# Density and volume per atom for crystals that contain antimony

We calculated the density and volume per atom of 13 crystals that contain antimony with PET-OMAD-S, using UPET, and the results are listed below. The mean atomic mass in the table is not a calculated result. It follows directly from the formula.

| crystal | density (g/cm³) | mean atomic mass (u) | volume per atom (Å³) |
|---|---|---|---|
| Mo3Sb2 (R-3m) | 9.28 | 106.27 | 19.03 |
| Ga4Sb3N (Amm2) | 5.81 | 82.27 | 23.51 |
| Cs3Sb2Cl9 (P321) | 3.50 | 68.66 | 32.62 |
| AlInSbP (P3m1) | 4.57 | 73.63 | 26.76 |
| GaIn3SbP3 (R3m) | 5.01 | 78.61 | 26.07 |
| RbCdSb (P4/nmm) | 5.36 | 106.55 | 33.01 |
| Al2SbAs (F-43m) | 4.01 | 62.66 | 25.94 |
| Ba2AuSbS4 (Pmmm) | 5.34 | 90.20 | 28.05 |
| TaSbO5 (Cmmm) | 4.89 | 54.67 | 18.57 |
| SbPO5 (C2/c) | 4.37 | 33.25 | 12.63 |
| Al4Sb2AsP (Pmm2) | 3.78 | 57.17 | 25.14 |
| Al2InSbN2 (I-4m2) | 5.20 | 53.09 | 16.95 |
| B2SbAs (Cm) | 5.79 | 54.58 | 15.65 |

Crystals with a higher mean atomic mass tend to have a larger volume per atom as well, though not in every case. The tendency does not hold for Mo3Sb2 and Cs3Sb2Cl9. The mean atomic mass of Mo3Sb2 is 106.27 u and that of Cs3Sb2Cl9 is 68.66 u, but the volume per atom of Mo3Sb2 (19.03 Å³) is smaller than that of Cs3Sb2Cl9 (32.62 Å³).